Density and density of states near the Fermi level for crystals of space group P3m1

The table below covers 21 crystals of space group P3m1. For each one it gives the density and density of states near the Fermi level as I computed them with r2SCAN in VASP 6.6.1.

| crystal | density (g/cm³) | DOS within 0.2 eV of the Fermi level (states/eV per atom) |
|---|---|---|
| AlGa2Sb2P | 4.665 | 0.03 |
| Al2InBSb4 | 4.927 | 0.06 |
| Si3Ge4C | 4.252 | 0.08 |
| Ga2InSbP2 | 4.882 | 0.09 |
| SiGeC | 3.868 | 0.15 |
| GaCuSeS | 4.941 | 0.17 |
| Si3GeSn2 | 4.377 | 0.20 |
| SiSn2C5 | 5.461 | 0.22 |
| AgAu3Pd | 13.920 | 0.30 |
| VWSi2C4 | 6.307 | 0.30 |
| InCuAu2Bi | 12.280 | 0.35 |
| Hf2WSiC4 | 9.342 | 0.36 |
| Nb2Mo2CN3 | 8.431 | 0.37 |
| In2Au2Bi | 11.117 | 0.40 |
| LaTiO3 | 5.888 | 0.41 |
| TiTaNbN3 | 9.747 | 0.41 |
| VMoC | 7.555 | 0.47 |
| ZrTiVN3 | 6.372 | 0.50 |
| NbW | 13.201 | 0.80 |
| NiWMo | 13.076 | 1.05 |
| TaNbAs2 | 9.414 | 1.24 |

The density of states near the Fermi level ranges from 0.03 states/eV per atom for AlGa2Sb2P up to 1.24 states/eV per atom for TaNbAs2. The density of states near the Fermi level and the density follow each other fairly well: a higher density of states near the Fermi level mostly means a higher density, with some exceptions. I'd point to ZrTiVN3 and AgAu3Pd as one exception. The density of states near the Fermi level is 0.50 states/eV per atom for ZrTiVN3 and 0.30 states/eV per atom for AgAu3Pd, while the density is 6.372 g/cm³ for ZrTiVN3 and 13.920 g/cm³ for AgAu3Pd, so the density of ZrTiVN3 is lower despite its higher density of states near the Fermi level. Another exception is VMoC: its density of states near the Fermi level is higher than that of InCuAu2Bi (0.47 states/eV per atom against 0.35 states/eV per atom), yet its density is lower (7.555 g/cm³ against 12.280 g/cm³). I get a mean density of states near the Fermi level of 0.70 states/eV per atom for the 4 crystals that contain niobium and 0.30 states/eV per atom for all others.